## Calculation results for nitrogen-doped crystals, maximum atomic spin moment and maximum gap near the Fermi level

This table holds calculated maximum atomic spin moment and maximum gap near the Fermi level for 12 nitrogen-doped crystals. The method was LDA, run in SIESTA. The structures used here come from an earlier relaxation with PBEsol.

| crystal | crystal structure | defect | max. spin moment of an atom (μB) | max. gap near the Fermi level (eV) |
|---|---|---|---|---|
| ZrO2 | P4_2/mnm | N-doped, cell of 24 atoms | 0.636 | 2.6 |
| LiTaO3 | Cmcm | N-doped, cell of 30 atoms | 0.740 | 2.4 |
| SiGeO4 | Cmmm | N-doped, cell of 24 atoms | 0.721 | 2.2 |
| BaZrO3 | I4/mcm | N-doped, cell of 30 atoms | 0.634 | 2.1 |
| Mg3ZnO4 | Pmm2 | N-doped, cell of 32 atoms | 0.441 | 1.9 |
| Ta3NbO10 | Amm2 | N-doped, cell of 28 atoms | 0.606 | 1.2 |
| ScZnInO4 | R3m | N-doped, cell of 28 atoms | 0.592 | 1.1 |
| TaNbO5 | Pmc2_1 | N-doped, cell of 28 atoms | 0.617 | 1.1 |
| Ba2ZrSnO6 | P4/mmm | N-doped, cell of 40 atoms | 0.603 | 1.1 |
| Pt3Se5S | – | N-doped, sheet, cell of 36 atoms | 0.675 | 0.6 |
| GeO2 | P4_2/mnm | N-doped, cell of 24 atoms | 0.681 | 0.6 |
| SnO2 | rutile | N-doped, +2% biaxial strain in the (001) plane, cell of 24 atoms | 0.850 | 0.6 |

No clear trend links the maximum gap near the Fermi level to the maximum atomic spin moment in these crystals.